Table of maximum shift of a host atom, outward shift of the neighbours and defect formation energy for point defects in crystals that contain tantalum

Here we look at 16 point defects in crystals that contain tantalum. Their maximum shift of a host atom, outward shift of the neighbours and defect formation energy were calculated with PET-MAD-S 1.6 in UPET and are given in the table.

| crystal | crystal structure | defect | max. shift of a host atom (Å) | mean outward shift of neighbours (Å) | defect formation energy (eV) |
|---|---|---|---|---|---|
| HfTa2Mo2C5 | C2/m | Ta vacancy, cell of 29 atoms | 0.337 | 0.0 | 3.877 |
| TaPbS2 | P6_3/mmc | Ta-on-Pb antisite, cell of 32 atoms | 0.337 | -0.3 | 3.025 |
| LiTa2S4 | – | Ta vacancy, sheet, cell of 27 atoms | 0.242 | 0.0 | 4.937 |
| Ta6C2N | P312 | Ta vacancy, cell of 26 atoms | 0.175 | 0.0 | 4.011 |
| Ta3Al5 | Pmmm | Ta vacancy (next to 10 Al and 2 Ta), cell of 31 atoms | 0.125 | 0.0 | 1.261 |
| TaW3Si8 | Pmmm | Si vacancy (next to 5 Si, 2 Ta and 3 W), cell of 23 atoms | 0.122 | 0.0 | 2.063 |
| Ta3WMo2 | Amm2 | Ta vacancy (next to 2 Mo, 4 Ta and 2 W), cell of 35 atoms | 0.117 | -0.1 | 3.428 |
| Ta5NbC3N3 | Imm2 | N vacancy (next to 5 Ta), cell of 35 atoms | 0.100 | 0.0 | 2.864 |
| TiTaWN3 | P-6 | W vacancy, cell of 35 atoms | 0.093 | 0.1 | 2.052 |
| TaMo7N8 | P3m1 | N vacancy (site 4 of 4), cell of 31 atoms | 0.090 | 0.0 | 2.186 |
| Hf2TaC3 | P-3m1 | C vacancy (next to 3 Hf and 3 Ta), cell of 23 atoms | 0.085 | 0.1 | 1.505 |
| TaWB2 | R-3m | B vacancy, cell of 27 atoms | 0.057 | 0.0 | 0.527 |
| TaNbN | Cm | N vacancy (site 2 of 2), cell of 26 atoms | 0.043 | 0.0 | 3.891 |
| ZrHfTa2N2 | P4mm | Ta-on-Hf antisite, cell of 24 atoms | 0.028 | 0.0 | 0.170 |
| TaC | rock salt | C vacancy, cell of 31 atoms | 0.026 | 0.0 | -0.802 |
| ScTaMo4 | F-43m | Mo-on-Ta antisite, cell of 24 atoms | 0.009 | 0.0 | 0.801 |

A similar defect formation energy does not mean a similar maximum shift of a host atom: the Ta vacancy in HfTa2Mo2C5 has 3.877 eV and the N vacancy in TaNbN has 3.891 eV, but their maximum shifts of a host atom are 0.337 Å and 0.043 Å. As a rule of thumb for this table, the maximum shift of a host atom is larger in crystals whose defect formation energy is higher. The N vacancy in TaNbN and the Ta vacancy in Ta3Al5 go against this. Although the N vacancy in TaNbN has the higher defect formation energy of the two, 3.891 eV against 1.261 eV, its maximum shift of a host atom is smaller, 0.043 Å against 0.125 Å. We treat the defects as neutral and take their energies relative to the pure elements, with which the atoms are exchanged.